**Effective electron mass, band gap and mean nearest-neighbour distance in crystals that contain arsenic, computed values**

Calculated values only: effective electron mass, band gap and mean nearest-neighbour distance of 7 crystals that contain arsenic, obtained with CP2K at the PBE level. Usually PBE gives band gaps below the measured ones. Whether each crystal can actually be made is not settled by these calculations. Some are only on paper.

| crystal | structure | electron mass (mₑ) | band gap (eV) | mean nearest-neighbour distance (Å) |
|---|---|---|---|---|
| Al2SbAs | Pmn2_1 | 0.409 | 1.0 | 2.536 |
| NaAsSeS | R3m | 0.177 | 0.9 | 2.714 |
| Al4In3As3P4 | R3m | 0.087 | 0.7 | 2.478 |
| AlIn2AsP2 | P3m1 | 0.050 | 0.4 | 2.524 |
| Al3In2SbAs4 | Cm | 0.044 | 0.5 | 2.540 |
| Al2GaSb2As | I-4m2 | 0.038 | 0.3 | 2.609 |
| Ga5As3P2 | R3m | 0.036 | 0.5 | 2.436 |

The effective electron mass mostly follows the band gap: the larger the one, the larger the other, with some exceptions. Compare Ga5As3P2 with AlIn2AsP2. The band gap of Ga5As3P2 is 0.5 eV, that of AlIn2AsP2 0.4 eV, and yet the effective electron mass of Ga5As3P2 (0.036 mₑ) is smaller than that of AlIn2AsP2 (0.050 mₑ).